## Maximum atomic spin moment and maximum gap near the Fermi level for a set of point defects in crystals that contain oxygen

Calculations with PBE in Quantum ESPRESSO 7.5 give the maximum atomic spin moment and maximum gap near the Fermi level for each of the 7 point defects in crystals that contain oxygen in the table.

```
crystal    crystal structure                                                              defect  max. spin moment of an atom (μB)  max. gap near the Fermi level (eV)
SiO2                P4_12_12                                                            12.5% Ga                               0.1                                5.12
MgO                     R-3m  N-doped, −2.4% biaxial strain in the (111) plane, cell of 32 atoms                               0.5                                4.02
ZrO2                  P2_1/c                                          Nb-doped, cell of 24 atoms                               0.4                                3.02
Li5CuSO2              P4/mmm                                  S-on-Cu antisite, cell of 36 atoms                               0.2                                2.46
SiGe3N4O2                 P1                                           C-doped, cell of 30 atoms                               0.4                                1.51
ZrFe2PbO6                 R3                                          Ba-doped, cell of 40 atoms                               3.6                                0.95
NaCoO2                  R-3m                                        Na vacancy, cell of 27 atoms                               0.1                                0.87
```

The maximum gap near the Fermi level does not rise or fall with the maximum atomic spin moment in any consistent manner here.